For each of 8 crystals of space group Cmmm, the table shows the density and mean nearest-neighbour distance. These figures were computed with PET-MAD-S 1.6, using UPET 0.3.1.

| crystal | density (g/cm³) | mean nearest-neighbour distance (Å) |
|---|---|---|
| CsSbI4 | 3.84 | 3.142 |
| Mg2AlTlBr8 | 4.29 | 2.645 |
| YSc4GaN6 | 5.01 | 2.222 |
| Ba3Ge4 | 5.32 | 2.915 |
| HfTi2Pb3S9 | 5.68 | 2.487 |
| Te | 6.53 | 3.187 |
| Hf3WO8 | 9.56 | 2.033 |
| TaW3 | 18.55 | 2.743 |

Between the density and the mean nearest-neighbour distance, this table shows no clear connection.